### Crystals that contain hafnium: minimum direct gaps

The minimum direct gaps given here for 8 crystals that contain hafnium are computed values. They come from PBEsol calculations carried out with FLEUR. The crystal structures were relaxed beforehand with LDA. The mean atomic mass is not a calculated result. It follows directly from the chemical formula.

| crystal | mean atomic mass (u) | minimum direct gap (eV) |
|---|---|---|
| Hf3N4 (Fd-3m) | 84 | 0.88 |
| HfO2 (rutile) | 70 | 3.97 |
| HfO2 (P4_2/mnm) | 70 | 4.00 |
| HfTiC2 (P6_3mc) | 63 | 0.52 |
| Ba2HfTiO6 (P4/mmm) | 60 | 2.48 |
| HfGeO4 (I-4m2) | 53 | 3.63 |
| Zr2HfO6 (Immm) | 51 | 3.62 |
| HfGe5N8 (R-3m) | 47 | 1.08 |

No clear trend links the mean atomic mass to the minimum direct gap here.